**Crystals of space group P4_2/mmc and their volume per atom and density**

We calculated volume per atom and density for 17 crystals of space group P4_2/mmc with PET-OMat-S, using UPET, and put the results in the table below. Just to be clear, the mean atomic mass comes from the formula, not from the calculations.

```
crystal   mean atomic mass (u)  volume per atom (Å³)  density (g/cm³)
CdO                       64.2                  16.8             6.35
MnPtSb                   123.9                  20.6             9.99
MnInNiAu                 106.4                  16.0            11.04
DyNiSb                   114.3                  22.4             8.46
CuO                       39.8                  11.1             5.96
PdS                       69.2                  19.3             5.95
GaCuSi                    53.8                  16.2             5.52
NiS                       45.4                  15.8             4.76
NiO                       37.3                  10.5             5.92
MnNi2Si                   50.1                  11.6             7.16
PdPtSi                   109.9                  15.7            11.64
PdO                       61.2                  12.9             7.91
CuS                       47.8                  18.1             4.38
PtS                      113.6                  19.0             9.92
TaO2F                     58.0                  15.4             6.26
ZrH                       46.1                  13.1             5.85
LiTiPbH6                  29.8                  11.6             4.25
```

In most cases, a crystal with a larger volume per atom also has a higher mean atomic mass. It doesn't hold for CuS compared with PdPtSi. Its volume per atom is larger (18.1 Å³ against 15.7 Å³), yet its mean atomic mass, at 47.8 u, is lower than that of PdPtSi, at 109.9 u.